Using PET-MAD-S 1.6 in UPET, we calculate the formation energy and lattice parameter a for each of 9 crystals with the zinc-blende structure. The table shows the values.

| crystal | formation energy (eV/atom) | a (Å) |
|---|---|---|
| InSb | -0.24 | 6.54 |
| YN | -1.71 | 5.26 |
| LuS | -1.61 | 5.89 |
| CdS | -0.83 | 5.88 |
| HgS | -0.23 | 5.94 |
| ZnS | -1.02 | 5.39 |
| SnS | -0.12 | 6.47 |
| GeS | 0.10 | 6.07 |
| CdSe | -0.76 | 6.13 |

The lattice parameter a is largest for InSb, at 6.54 Å, and smallest for YN, at 5.26 Å. Sorting the rows by formation energy shows that the lattice parameter a mostly grows along with it, so a higher formation energy tends to mean a larger lattice parameter a. GeS and InSb go against this tendency. The formation energy of GeS is higher (0.10 eV/atom against -0.24 eV/atom), yet its lattice parameter a is smaller (6.07 Å against 6.54 Å). With one element moving down its group, the lattice parameter a rises each time, as the series ZnS 5.39 Å, CdS 5.88 Å, HgS 5.94 Å shows.